Below are 10 crystals that contain zirconium. For each one, unnamed-code calculations at the r2SCAN level give the Fermi velocity, Young's modulus and maximum zone-centre phonon frequency without LO shift shown.

```
crystal,mean Fermi velocity (×10⁵ m/s),Young's modulus (GPa),"max. phonon at Γ, no LO shift (cm⁻¹)"
ZrHfCN (P3m1),5.60,377.00,697.17
ZrNbN (P3m1),4.13,275.47,506.21
ZrHfSiGe (P4/mmm),4.53,139.67,342.24
ZrHfCN (P4/mmm),9.04,468.47,541.96
ZrNbSi (P3m1),4.70,113.00,402.26
ZrVMo2 (P2/m),4.05,131.66,268.80
ZrMoN (P3m1),5.72,290.08,539.62
ZrN (rock salt),10.46,398.82,487.15
Zr2BC (P-3m1),5.31,275.80,528.00
Zr2PC (P-3m1),3.28,194.46,511.73
```

Of all entries, ZrN shows the highest Fermi velocity (10.46 ×10⁵ m/s) and Zr2PC the lowest (3.28 ×10⁵ m/s). You can see a tendency for the Fermi velocity to be higher where the Young's modulus is higher. Zr2PC and ZrNbSi go against the tendency. The Young's modulus of Zr2PC is higher (194.46 GPa, compared with 113.00 GPa), and still its Fermi velocity is lower: 3.28 ×10⁵ m/s compared with 4.70 ×10⁵ m/s. Averaged over the 5 crystals that contain nitrogen, the Fermi velocity comes to 6.99 ×10⁵ m/s. The other crystals give a mean of 4.37 ×10⁵ m/s.